The formation energy, density and lattice parameter a shown below were not measured but calculated, with SevenNet-l3i5 in SevenNet 0.13.0, for 16 crystals of the NiAs type. We should keep in mind that the mean atomic mass is fixed by the formula and is therefore not a calculated result.

```
crystal  formation energy (eV/atom)  mean atomic mass (u)  density (g/cm³)   a (Å)
CrTe                          -0.09                    90            6.396  4.1357
InP                            0.05                    73            5.572  3.8983
RhBi                          -0.20                   156           11.937  4.1736
TiO                           -2.46                    32            5.399  2.8571
PtTe                          -0.23                   161           12.006  4.2620
WN                            -0.26                    99           16.191  2.8132
NiTe                          -0.21                    93            8.367  4.0251
CuBi                           0.11                   136           10.358  4.4414
ZnS                           -0.52                    49            4.816  3.6191
CrSb                           0.05                    87            7.042  4.0280
HfN                           -1.76                    96           13.670  3.1511
PdTe                          -0.37                   117            8.789  4.2153
FeSi                          -0.41                    42            6.202  2.7221
NiCu                           0.02                    61            9.042  2.5041
CoSi                          -0.34                    44            5.716  3.4027
CoCu                           0.13                    61            8.879  2.5019
```

Of all the crystals listed, CuBi has the largest lattice parameter a (4.4414 Å) and CoCu the smallest (2.5019 Å). As a rule of thumb for this table, a larger lattice parameter a mostly comes with a higher mean atomic mass, even if not every pair of crystals follows it.

We should not expect the rule to hold for every pair. For InP and WN, the lattice parameter a values are 3.8983 Å and 2.8132 Å, so InP has the larger one, but the mean atomic mass values are 73 u and 99 u, and the mean atomic mass of InP is lower. CrTe and RhBi are close in lattice parameter a, at 4.1357 Å and 4.1736 Å, but they differ clearly in mean atomic mass, which is 90 u for CrTe and 156 u for RhBi. In NiTe 4.0251 Å, PdTe 4.2153 Å, PtTe 4.2620 Å, one element is exchanged for the next heavier member of its group, and each exchange raises the lattice parameter a. It can also help to split the table into groups. The 4 crystals that contain tellurium have a mean lattice parameter a of 4.1595 Å, while the rest have a mean of 3.3427 Å.